Listed here are 12 crystals that contain antimony together with their minimum direct gaps. The values come from optB88-vdW calculations run in CP2K. All geometries had been relaxed with PBE+D3(BJ) prior to the calculations reported here. The mean atomic mass in the table follows from the chemical formula alone.

```
crystal	mean atomic mass (u)	minimum direct gap (eV)
ScSbTeSe2 (R3m)	90.5	0.632
Bi3SbTe5Se (Pm)	146.6	0.271
Sb3AsTe3Se3 (R3m)	106.0	0.180
SbI3Cl8 (P-1)	65.5	0.907
BiSb3Te3Se3 (R3m)	119.4	0.266
Sb8Te3Se9 (Pm)	103.4	0.593
GaB5Sb3N3 (C2)	44.3	0.858
Bi2Sb2Te4SeS (Cm)	128.3	0.344
Sb2Te3 (Pnma)	125.3	0.423
BiSbS3 (P2_1/m)	85.4	0.538
BiSbTe2Se (R3m)	133.0	0.267
ScSb3Te3Se3 (R3m)	103.0	0.688
```

The minimum direct gap is largest for SbI3Cl8 and smallest for Sb3AsTe3Se3, with values of 0.907 eV and 0.180 eV. As a rule, the minimum direct gap is smaller where the mean atomic mass is higher, though the trend is not strict. For Bi3SbTe5Se and Sb3AsTe3Se3, the relation is reversed. The mean atomic mass of Bi3SbTe5Se is higher (146.6 u against 106.0 u), but its minimum direct gap is larger (0.271 eV against 0.180 eV). On average, the minimum direct gap is 0.407 eV for the 9 crystals that contain tellurium, and 0.768 eV for the rest.